**Crystals that contain yttrium compared by Poisson's ratio and bulk modulus**

Using UPET 0.3.1 with PET-MAD-S 1.6, we obtained the Poisson's ratio and bulk modulus of 7 crystals that contain yttrium, listed in the table below. The mean atomic mass is not a result of the calculations. It follows directly from the formula.

| crystal | Poisson's ratio | bulk modulus (GPa) | mean atomic mass (u) |
|---|---|---|---|
| YPd2Si2 (I4/mmm) | 0.3078 | 128.95 | 71.6 |
| LuYCl6 (Fm-3m) | 0.3026 | 37.97 | 59.6 |
| YAl4GaN6 (Cm) | 0.2939 | 180.50 | 29.2 |
| YAlIn2 (P4/mmm) | 0.2421 | 61.28 | 86.4 |
| Y2Sc2Al3N7 (R-3m) | 0.2262 | 196.89 | 31.9 |
| LuY3N4 (Pm-3m) | 0.1719 | 151.47 | 62.2 |
| YSc4N5 (I4/m) | 0.1699 | 178.89 | 33.9 |

No crystal in the table exceeds the bulk modulus of Y2Sc2Al3N7, and none falls below that of LuYCl6. The table shows a tendency for the bulk modulus to drop as the mean atomic mass rises. An exception appears between YPd2Si2 (mean atomic mass 71.6 u, bulk modulus 128.95 GPa) and LuYCl6 (mean atomic mass 59.6 u, bulk modulus 37.97 GPa). The mean atomic mass is higher for YPd2Si2, but its bulk modulus is higher.